### Density and refractive index at 193 nm of crystals of 5 elements

Each row gives the density and refractive index at 193 nm of one of 7 crystals of 5 elements, as calculated with r2SCAN in VASP 6.6.1.

| crystal | structure | density (g/cm³) | refractive index at 193 nm |
|---|---|---|---|
| ZnGa2In2CuO8 | Pm | 6.4 | 2.00 |
| AlGa3Te2Se2S2 | P1 | 4.3 | 2.04 |
| Cu2HgGeTeS3 | Cm | 5.9 | 2.08 |
| CaAgAuSiS4 | C2 | 4.7 | 2.23 |
| ZnCuAgSiSe4 | I-4 | 5.3 | 2.29 |
| MgCuAgSiSe4 | I-4 | 4.8 | 2.30 |
| Zn2Cu4GeSnSe8 | Amm2 | 5.6 | 2.39 |

In this table, refractive index at 193 nm and density show no clear relation.